Calculated band gaps of crystals of two elements

The following table gathers calculated band gaps for 18 crystals of two elements. The calculations were performed in Elk at the PW91 level. The geometries used here are those obtained from an earlier relaxation with r2SCAN. The mean atomic mass is not a result of the calculations but follows directly from the chemical formula.

```
crystal              mean atomic mass (u)  band gap (eV)
SnPb (CsCl type)                   162.95           0.00
AgCl (zinc blende)                  71.66           1.24
BP (zinc blende)                    20.89           1.27
InF3 (Fm-3m)                        42.95           0.60
CuAu (P4/mmm)                      130.26           0.00
K2Te (antifluorite)                 68.60           2.19
YF3 (Fm-3m)                         36.48           5.86
Y2Si (R-3m)                         68.63           0.00
LaAg (CsCl type)                   123.39           0.00
CdAg (CsCl type)                   110.14           0.00
GdAg (CsCl type)                   132.56           0.00
Ti3Ir (Pm-3n)                       83.96           0.00
BSb (zinc blende)                   66.28           0.76
AgCl (rock salt)                    71.66           0.88
Y2B (R-3m)                          62.87           0.00
LiI (rock salt)                     66.92           4.29
BAs (zinc blende)                   42.87           1.21
AgCl (CsCl type)                    71.66           0.56
```

On the whole, crystals with a higher mean atomic mass have a smaller band gap, though the tendency is not without exceptions. Compare AgCl (zinc blende) with Y2B. With 71.66 u against 62.87 u, AgCl (zinc blende) has a higher mean atomic mass, yet its band gap of 1.24 eV is larger than the 0.00 eV of Y2B. With mean atomic masses of 66.28 u and 66.92 u, BSb and LiI are hardly distinguishable in this respect, yet the band gap is 0.76 eV for the one and 4.29 eV for the other.